Calculated minimum direct gap and ionisation energy for films with (11-20) faces

Listed below are 14 films with (11-20) faces. Their minimum direct gap and ionisation energy were calculated in VASP with PBEsol.

\begin{tabular}{lrrrr}
\hline
crystal & crystal structure & film & minimum direct gap (eV) & ionisation energy (eV) \\
\hline
HfZnO3(11-20) & R3c & 7.9 Å & 2.921 & 6.472 \\
AlInCu2O4(11-20) & R-3m & 6.1 Å & 0.354 & 4.690 \\
ScInO3(11-20) & R3c & 10.8 Å & 2.100 & 6.637 \\
Al3Ga2As3P2(11-20) & R3m & 4.0 Å & 1.990 & 5.601 \\
SiC(11-20) & wurtzite & 6.2 Å, H-capped & 3.255 & 5.282 \\
Zn3Te2Se(11-20) & P3m1 & 4.2 Å & 2.402 & 5.502 \\
AgBr(11-20) & wurtzite & 13.1 Å & 1.462 & 6.126 \\
Ga2In2Sb3P(11-20) & – & 9 Å, P at the surface & 1.065 & 4.990 \\
Ga4AsPN2(11-20) & – & 7 Å, P at the surface & 0.654 & 5.112 \\
HfTeO(11-20) & P3m1 & 7.1 Å & 1.584 & 5.702 \\
Ge3Sn(11-20) & P3m1 & 8.3 Å, H-capped & 1.204 & 4.630 \\
Al2AsP(11-20) & R3m & 11.8 Å & 1.414 & 5.503 \\
ZnIn4P4S(11-20) & R3m & 6.2 Å & 0.729 & 5.257 \\
InBAs2(11-20) & P3m1 & 7.5 Å & 0.794 & 4.707 \\
\hline
\end{tabular}

Of all entries, ScInO3(11-20) has the highest ionisation energy and Ge3Sn(11-20) the lowest ionisation energy, with 6.637 eV and 4.630 eV. Where minimum direct gap is larger, ionisation energy is mostly higher as well. An exception is SiC(11-20): its minimum direct gap is larger than that of AgBr(11-20) (3.255 eV against 1.462 eV), yet its ionisation energy is lower (5.282 eV against 6.126 eV).